# Table of formation energy and density for crystals of space group P-6m2

I calculated the formation energy and density of 8 crystals of space group P-6m2 with MACE-MPA-0, using MACE, and collected the results in the following table.

\begin{tabular}{lrr}
\hline
crystal & formation energy (eV/atom) & density (g/cm³) \\
\hline
V6CoCu & 0.11 & 6.907 \\
Pd2Ru2SiGe & -0.20 & 10.251 \\
NbAl6Mo & -0.23 & 4.766 \\
Zn2SeS & -0.44 & 5.591 \\
ScAl2As3 & -0.55 & 4.691 \\
Y4P2Te3 & -0.87 & 4.792 \\
ScGaCu2O4 & -1.97 & 5.122 \\
ZnAl2GeO6 & -2.11 & 4.362 \\
\hline
\end{tabular}

Of all the crystals in the table, Pd2Ru2SiGe had the highest density (10.251 g/cm³), and ZnAl2GeO6 had the lowest density (4.362 g/cm³). Crystals with a higher density tended to have a higher formation energy as well. This did not hold for ScGaCu2O4 and NbAl6Mo. The density of ScGaCu2O4 was higher, 5.122 g/cm³ against 4.766 g/cm³, yet its formation energy was lower, -1.97 eV/atom against -0.23 eV/atom. The 3 crystals that contain aluminium had a mean density of 4.606 g/cm³, while the mean for the remaining crystals was 6.533 g/cm³.